Crystals that contain nitrogen: elastic constant C12 and Poisson's ratio

Here we look at 6 crystals that contain nitrogen. For each one, the table gives the elastic constant C12 and Poisson's ratio, calculated with SevenNet-l3i5 using SevenNet.

```
crystal          C12 (GPa)  Poisson's ratio
LuN (rock salt)      95.00            0.212
YSc2N3 (P-3m1)       96.60            0.218
TiVCN (P4/mmm)      221.71            0.284
Al6AsN5 (P31m)      122.43            0.290
MgSiN2 (P3m1)       145.09            0.317
HfMoN2 (P-3m1)      260.77            0.372
```

Of all the crystals in the table, HfMoN2 has the highest Poisson's ratio, 0.372, and LuN has the lowest, 0.212. There is a tendency here: a higher elastic constant C12 usually goes along with a higher Poisson's ratio. Here is one case that does not fit: the elastic constant C12 is 221.71 GPa for TiVCN and 122.43 GPa for Al6AsN5, while the Poisson's ratio is 0.284 for TiVCN and 0.290 for Al6AsN5, so TiVCN has the lower Poisson's ratio of the two.